We calculated the surface energy and mean nearest-neighbour distance of 14 films with (001) faces. The method was MACE-MPA-0, and the program was MACE 0.3.16.

| crystal | crystal structure | film | surface energy (J/m²) | mean nearest-neighbour distance (Å) |
|---|---|---|---|---|
| BaWO4(001) | I4_1/a | 9.4 Å | 0.4 | 1.982 |
| HfGeO4(001) | I4_1/a | 10.4 Å | 0.9 | 1.850 |
| Cr2WSi6(001) | C222 | 12.8 Å | 1.7 | 2.471 |
| SiO2(001) | rutile | 8.0 Å | 2.6 | 1.713 |
| AgO(001) | I4_1/a | 4.6 Å | 0.6 | 2.063 |
| WSi2(001) | I4/mmm | 15.6 Å | 2.2 | 2.575 |
| HfO2(001) | I4_1/amd | 5.2 Å | 1.2 | 2.075 |
| AgCl(001) | rock salt | 11.2 Å | 0.1 | 2.785 |
| Co(001) | fcc | 6.9 Å | 2.6 | 2.415 |
| TaFeO4(001) | P2_1/c | 5.1 Å | 0.9 | 1.892 |
| Ba2SnO4(001) | I4/mmm | 6.6 Å | 0.5 | 2.311 |
| Sr2VO4(001) | I4/mmm | 19.1 Å | 0.6 | 2.124 |
| MoP4(001) | C2/c | 11.0 Å | 0.9 | 2.232 |
| Al2O3(001) | C2/m | 22.0 Å | 1.4 | 1.791 |

Surface energy and mean nearest-neighbour distance show no clear relation in this table.